Notes on net spin moment per atom, density of states near the Fermi level and degree of spin polarisation near the Fermi level of crystals that contain iodine

I used VASP with r2SCAN+rVV10 to calculate the net spin moment per atom, density of states near the Fermi level and degree of spin polarisation near the Fermi level of the 8 crystals that contain iodine in this table. The geometries come from an earlier relaxation with rev-vdW-DF2. The mean atomic mass needs no calculation beyond the formula itself.

```
crystal           net moment per atom (μB)  DOS within 0.2 eV of the Fermi level (states/eV per atom)  degree of spin polarisation (%)  mean atomic mass (u)
Co2SeI2O (Pmm2)                      0.458                                                        0.9                               12                    78
CrCuIN (R3m)                         0.806                                                        0.5                               72                    64
FeCuI4 (Cm)                          0.812                                                        0.7                               77                   104
CrPI (P-6m2)                         1.000                                                        0.6                              100                    70
Cr2AsIBr2 (Pmm2)                     1.000                                                        0.3                               94                    78
Cr2SeI2O (Pmm2)                      1.005                                                        0.3                               90                    75
Cr2TeI2O (Pmm2)                      1.026                                                        0.5                               85                    84
FeI2 (CdI2 type)                     1.333                                                        0.9                              100                   103
```

As a rule in this table, a larger net spin moment per atom goes together with a higher degree of spin polarisation near the Fermi level. I note Cr2TeI2O against CrPI as an exception: the net spin moment per atom is 1.026 μB vs. 1.000 μB, so the net spin moment per atom of Cr2TeI2O is larger, while its degree of spin polarisation near the Fermi level, 85 %, is lower than the 100 % I get for CrPI. The net spin moment per atom ranges from 0.458 μB for Co2SeI2O to 1.333 μB for FeI2. These calculations do not tell me whether all of these crystals can be made. Some of them exist only on paper.